## Crystals of three elements: calculated minimum direct gap and effective electron mass

Here we compare 7 crystals of three elements in terms of their minimum direct gap and effective electron mass. The values were computed with RPBE, using PySCF. All structures were first relaxed with PBEsol and then used as they were. Only the mean atomic mass is not a calculated quantity here. It is determined by the chemical formula.

| crystal | structure | mean atomic mass (u) | minimum direct gap (eV) | electron mass (mₑ) |
|---|---|---|---|---|
| Sc5GaN6 | P2/m | 31.55 | 0.4 | 0.23 |
| SrTiO3 | cubic perovskite | 36.70 | 2.2 | 0.56 |
| BaTiO3 | cubic perovskite | 46.64 | 1.9 | 0.57 |
| Al3SbAs2 | P3m1 | 58.76 | 0.7 | 0.11 |
| ZrSn3C4 | P-43m | 61.92 | 2.2 | 0.39 |
| Cd2PbS3 | Cc | 88.03 | 2.1 | 0.76 |
| BaPb2S3 | P-3m1 | 107.98 | 1.2 | 0.24 |

There is a general tendency for the minimum direct gap to be larger where the effective electron mass is larger. One exception is BaTiO3: its effective electron mass of 0.57 mₑ is larger than that of ZrSn3C4 (0.39 mₑ), but its minimum direct gap, 1.9 eV, is smaller than the 2.2 eV of ZrSn3C4.